# Computed volume per atom and density for crystals that contain copper

The table below lists the volume per atom and density of 14 crystals that contain copper, all calculated with PBE in GPAW.

| crystal | structure | volume per atom (Å³) | density (g/cm³) |
|---|---|---|---|
| Cu2S | Pn-3m | 20.55 | 4.29 |
| MnCuAs | P4/nmm | 14.53 | 7.37 |
| CuAgS | Cmcm | 19.30 | 5.84 |
| Cu6PdSn | P4/mmm | 13.79 | 9.13 |
| CuSnAs2 | I-42d | 24.73 | 5.57 |
| CuRh | WC type | 13.40 | 10.31 |
| InCu2Ag | P3m1 | 16.04 | 9.05 |
| Co2NiCu4Pt | P4mm | 12.19 | 10.66 |
| TiAlCoCu | P4mm | 13.16 | 6.22 |
| Li2CuP | Heusler | 12.68 | 3.55 |
| CuSbTe2 | R-3m | 25.85 | 7.08 |
| Cu3Au7 | C2 | 16.66 | 15.64 |
| Cu2AgSn | P3m1 | 16.44 | 8.93 |
| AlCuAu2 | I-4m2 | 15.75 | 12.77 |

Comparing the density with the volume per atom gave no clear pattern for this set. To get density in g/cm³, the mean atomic mass (in u) was divided by the volume per atom (in Å³) and the result multiplied by 1.6605.